The surface energy and mean nearest-neighbour distance of selected films with (11-20) faces, as calculated

The data set covers 13 films with (11-20) faces. For each of them the surface energy and mean nearest-neighbour distance were calculated in UPET with PET-MAD-S 1.6, and the results are listed in the table.

```
crystal           crystal structure    film  surface energy (J/m²)  mean nearest-neighbour distance (Å)
CdPbTe2(11-20)                 R-3m   9.0 Å                  0.191                                2.877
BeCdHgSe3(11-20)               P3m1   6.1 Å                  0.238                                2.406
Mg2Sb3(11-20)                 P-3m1   9.6 Å                  0.354                                2.824
BeTe(11-20)                wurtzite   8.0 Å                  0.406                                2.390
GaInAsP(11-20)                  R3m   6.1 Å                  0.648                                2.434
AlGa2SbP2(11-20)               P3m1   8.1 Å                  0.668                                2.388
GaAlP2(11-20)                   R3m   7.7 Å                  0.946                                2.330
Sc2Al(11-20)               P6_3/mmc  12.2 Å                  1.419                                2.900
Nb2CN(11-20)                   P3m1   8.3 Å                  1.830                                2.022
CoPtO2(11-20)                  R-3m   8.6 Å                  2.143                                1.892
ZrTiN2(11-20)                 P-6m2   7.6 Å                  2.582                                2.089
NbN(11-20)                NiAs type   9.0 Å                  2.631                                2.141
ZrHfTi2N4(11-20)               R-3m   7.8 Å                  2.964                                2.078
```

Of all entries, Sc2Al(11-20) has the largest mean nearest-neighbour distance, at 2.900 Å, while CoPtO2(11-20) has the smallest mean nearest-neighbour distance, at 1.892 Å. The surface energies and mean nearest-neighbour distances in the table broadly move in opposite directions, so that a crystal with a higher surface energy usually has a smaller mean nearest-neighbour distance. Set against BeCdHgSe3(11-20), Sc2Al(11-20) breaks the pattern: with 1.419 J/m² its surface energy is higher than the 0.238 J/m² of BeCdHgSe3(11-20), but with 2.900 Å its mean nearest-neighbour distance is larger than the 2.406 Å of BeCdHgSe3(11-20).